The table lists the density of states near the Fermi level, distance to the site's neighbours and change in volume per atom of 6 zirconium-doped crystals that contain iridium, calculated with r2SCAN in VASP 6.6.1.

| crystal | crystal structure | defect | DOS within 0.4 eV of the Fermi level (states/eV per atom) | mean distance to neighbours (Å) | change in volume (%) |
|---|---|---|---|---|---|
| YIr2 | cubic Laves | Zr-doped, cell of 24 atoms | 0.706 | 3.1249 | −0.8 |
| YIr2Si2 | P4/nmm | Zr-doped, cell of 30 atoms | 0.415 | 3.1446 | −0.8 |
| HfIr3 | Cu3Au type | Zr-doped, cell of 32 atoms | 0.706 | 2.7977 | 0.2 |
| Ir | fcc | Zr-doped, cell of 27 atoms | 0.875 | 2.7347 | 1.3 |
| Y5Ir3 | P4/ncc | Zr-doped, cell of 32 atoms | 0.653 | 3.0763 | −0.8 |
| TiIr3 | Cu3Au type | Zr-doped, cell of 32 atoms | 0.710 | 2.7802 | 1.1 |

Extremes of density of states near the Fermi level: maximum 0.875 states/eV per atom (Zr-doped Ir), minimum 0.415 states/eV per atom (Zr-doped YIr2Si2). A higher density of states near the Fermi level mostly goes with a smaller distance to the site's neighbours in these crystals. The trend does not hold for Zr-doped YIr2 relative to Zr-doped Y5Ir3: density of states near the Fermi level 0.706 states/eV per atom against 0.653 states/eV per atom, distance to the site's neighbours 3.1249 Å against 3.0763 Å. The crystal with the higher density of states near the Fermi level thus has the larger distance to the site's neighbours.